We calculated the minimum direct gap, density and mean nearest-neighbour distance of 20 crystals that contain nitrogen with PBEsol, using Quantum ESPRESSO. The results are listed below. The mean atomic mass is not a calculated result. It follows directly from the formula.

| crystal | structure | minimum direct gap (eV) | density (g/cm³) | mean nearest-neighbour distance (Å) | mean atomic mass (u) |
|---|---|---|---|---|---|
| Li3N | P6/mmm | 1.29 | 1.33 | 2.00 | 8.71 |
| BC2N | P222_1 | 2.00 | 3.48 | 1.55 | 12.21 |
| SrLi4N2 | I4_1/amd | 1.24 | 2.50 | 2.05 | 20.48 |
| KNO2 | Cm | 2.57 | 1.93 | 1.64 | 21.28 |
| YAl4BN6 | P3m1 | 2.05 | 3.74 | 1.84 | 24.31 |
| Sc2AlN3 | P3m1 | 2.82 | 3.40 | 1.99 | 26.49 |
| YSc2Al2N5 | I4mm | 0.38 | 4.57 | 2.08 | 30.28 |
| HfSi5N8 | R-3m | 1.83 | 5.57 | 1.84 | 30.78 |
| MgGeN2 | R-3m | 2.82 | 5.48 | 2.08 | 31.24 |
| ScAl2Ga3N6 | P3m1 | 2.62 | 4.70 | 1.94 | 32.68 |
| YSc2AlN4 | C2 | 0.28 | 4.79 | 2.15 | 32.73 |
| Ga2InB2N5 | I-4m2 | 1.66 | 6.00 | 1.78 | 34.59 |
| ScGaN2 | Pmc2_1 | 2.54 | 4.68 | 1.98 | 35.67 |
| YSc2GaN4 | I4/mmm | 0.43 | 5.42 | 2.17 | 38.07 |
| Sc3InN4 | C2/m | 1.41 | 5.52 | 2.22 | 38.21 |
| ScGa5N6 | P-4m2 | 1.93 | 5.58 | 1.97 | 39.80 |
| ScInN2 | Pmmn | 1.93 | 6.59 | 2.24 | 46.95 |
| BaSiN2 | Cmce | 3.05 | 5.34 | 2.00 | 48.36 |
| Hf2CN4 | P-3m1 | 2.70 | 8.28 | 1.72 | 60.72 |
| LaHfNO2 | I2_12_12_1 | 2.72 | 8.81 | 2.17 | 72.68 |

The density ranges from 1.33 g/cm³ for Li3N to 8.81 g/cm³ for LaHfNO2. Compared pair by pair, the crystal whose density is higher usually has the higher mean atomic mass too. Ga2InB2N5 and BaSiN2 go against this tendency. Ga2InB2N5 has the higher density (6.00 g/cm³ against 5.34 g/cm³), yet its mean atomic mass is lower: 34.59 u against 48.36 u. Although its atoms are heavier, BaSiN2 is the less dense of the two. Its atoms take up more room, 15.043 Å³ per atom against 9.572 Å³ for Ga2InB2N5. Also compare HfSi5N8 with ScGaN2. Although the density of HfSi5N8 is higher (5.57 g/cm³ versus 4.68 g/cm³), its mean atomic mass is lower (30.78 u versus 35.67 u). Density is mean atomic mass over volume per atom. The atoms of ScGaN2 are heavier than those of HfSi5N8, but the volume per atom of 12.646 Å³ against 9.182 Å³ is larger by more, so ScGaN2 is less dense.